Table of gap between filled and empty levels and maximum atomic spin moment for point defects in crystals that contain silicon

The table below lists the gap between filled and empty levels and maximum atomic spin moment of 7 point defects in crystals that contain silicon, all calculated with PBE in Quantum ESPRESSO. These runs start from structures that r2SCAN had already relaxed.

\begin{tabular}{lrrrr}
\hline
crystal & crystal structure & defect & gap between filled and empty levels (eV) & max. spin moment of an atom (μB) \\
\hline
Si3N4 & P31c & C-doped, cell of 28 atoms & 1.2 & 0.388 \\
SiO2 & P4\_2/mnm & N-doped, cell of 24 atoms & 0.9 & 0.556 \\
Si3Ge3N8 & P-6 & N-on-Ge antisite, cell of 28 atoms & 0.3 & 0.278 \\
Si2GeN4 & Pm & Sb-doped, cell of 28 atoms & 0.3 & 0.186 \\
Si5GeN8 & Pm & 12.5\% C & 0.3 & 0.377 \\
Si2N2O & Cmc2\_1 & B-doped, cell of 30 atoms & 0.1 & 0.195 \\
Mg2SiGeO6 & R3 & In-doped, cell of 40 atoms & 0.0 & 0.082 \\
\hline
\end{tabular}

On the whole, gap between filled and empty levels goes up with maximum atomic spin moment: where the maximum atomic spin moment is larger, the gap between filled and empty levels tends to be larger too. N-doped SiO2 and C-doped Si3N4 go against this. N-doped SiO2 has the larger maximum atomic spin moment of the two (0.556 μB against 0.388 μB), yet its gap between filled and empty levels is smaller: 0.9 eV against 1.2 eV. The maximum atomic spin moment runs from 0.082 μB for In-doped Mg2SiGeO6 up to 0.556 μB for N-doped SiO2.